## Crystals of space group R-3m that contain antimony: lattice parameter a and density

Values of lattice parameter a and density for 6 crystals of space group R-3m that contain antimony. They were calculated in VASP with rev-vdW-DF2. The mean atomic mass is not a calculated result. It follows from the formula.

<table>
<tr><th>crystal</th><th>a (Å)</th><th>density (g/cm³)</th><th>mean atomic mass (u)</th></tr>
<tr><td>Bi2Sb2O3</td><td>3.757</td><td>8.1</td><td>101</td></tr>
<tr><td>Bi2Sb2Se3</td><td>4.239</td><td>7.2</td><td>128</td></tr>
<tr><td>NiSb2Te4</td><td>4.080</td><td>7.0</td><td>116</td></tr>
<tr><td>Sb</td><td>4.372</td><td>6.8</td><td>122</td></tr>
<tr><td>Bi2Sb2S3</td><td>4.143</td><td>6.6</td><td>108</td></tr>
<tr><td>Sb2Se3</td><td>4.060</td><td>5.9</td><td>96</td></tr>
</table>

Lattice parameter a and mean atomic mass tend to rise together. Where the lattice parameter a is larger, the mean atomic mass is mostly higher. Compare Sb with Bi2Sb2Se3. Sb has the larger lattice parameter a (4.372 Å against 4.239 Å), but its mean atomic mass is lower (122 u against 128 u).

Down one group: Bi2Sb2O3 3.757 Å, Bi2Sb2S3 4.143 Å, Bi2Sb2Se3 4.239 Å. The lattice parameter a rises at each step. The lattice parameter a of Sb is 4.372 Å, the largest here. The lattice parameter a of Bi2Sb2O3 is 3.757 Å, the smallest here.